**Calculated maximum atomic spin moment and gap between filled and empty levels of point defects in crystals that contain silicon**

The table lists 9 point defects in crystals that contain silicon together with their maximum atomic spin moment and gap between filled and empty levels. All values were calculated with PBE in GPAW.

| crystal | crystal structure | defect | max. spin moment of an atom (μB) | gap between filled and empty levels (eV) |
|---|---|---|---|---|
| Zr2TiSiO8 | I-4m2 | V-doped, cell of 36 atoms | 0.974 | 0.44 |
| HfSiC2 | R3m | Si vacancy, cell of 27 atoms | 0.126 | 0.00 |
| Si3Ge3N8 | Pm | Se-doped, cell of 28 atoms | 0.185 | 0.00 |
| Si2N2O | Cmc2_1 | 25% Bi | 0.165 | 0.07 |
| SiGeSe2S2 | C2 | Br-doped, cell of 36 atoms | 0.148 | 0.28 |
| SiGeO4 | Cmmm | Fe-doped, cell of 24 atoms | 1.618 | 0.50 |
| MgSiP2 | I-42d | P vacancy, cell of 31 atoms | 0.093 | 0.00 |
| TiSiC2 | P3m1 | P-doped, cell of 48 atoms | 0.106 | 0.00 |
| TiSiO4 | C2 | 12.5% F | 0.420 | 0.02 |

Split the table into two groups. The 4 crystals that contain oxygen have a mean gap between filled and empty levels of 0.26 eV. The others have a mean of 0.06 eV. There is a general trend between the gap between filled and empty levels and the maximum atomic spin moment. It is not strict, but a larger gap between filled and empty levels mostly means a larger maximum atomic spin moment. An example against the trend is Br-doped SiGeSe2S2 compared with Se-doped Si3Ge3N8. With 0.28 eV against 0.00 eV, Br-doped SiGeSe2S2 has the larger gap between filled and empty levels. Its maximum atomic spin moment, however, is smaller: 0.148 μB against 0.185 μB.